### Numerical experiment: lattice parameter a and density of crystals of space group Fm-3m that contain bromine

Recorded below are the lattice parameter a and density of 16 crystals of space group Fm-3m that contain bromine. Every value was calculated with PET-OMat-S using UPET 0.3.1.

| crystal | a (Å) | density (g/cm³) |
|---|---|---|
| Cs2GaAgBr6 | 10.98 | 4.624 |
| Cs2PtBr6 | 11.06 | 4.621 |
| CsTlBr3 | 11.85 | 4.605 |
| Rb2PtBr6 | 10.74 | 4.528 |
| Cs2TlBiBr6 | 12.11 | 4.334 |
| Rb2AgBiBr6 | 11.41 | 4.323 |
| K2PtBr6 | 10.56 | 4.240 |
| Cs2SnBr6 | 11.28 | 4.001 |
| Rb2ScAgBr6 | 11.05 | 3.950 |
| Rb2SnBr6 | 11.03 | 3.806 |
| K2AgSbBr6 | 11.25 | 3.669 |
| Li6VBr8 | 11.02 | 3.635 |
| Cs2RbAsBr6 | 11.89 | 3.575 |
| Rb3SbBr6 | 12.14 | 3.187 |
| K3SbBr6 | 11.87 | 2.857 |
| Li6Br3N | 9.00 | 2.690 |

As far as this table goes, the lattice parameter a does not follow the density in any clear way.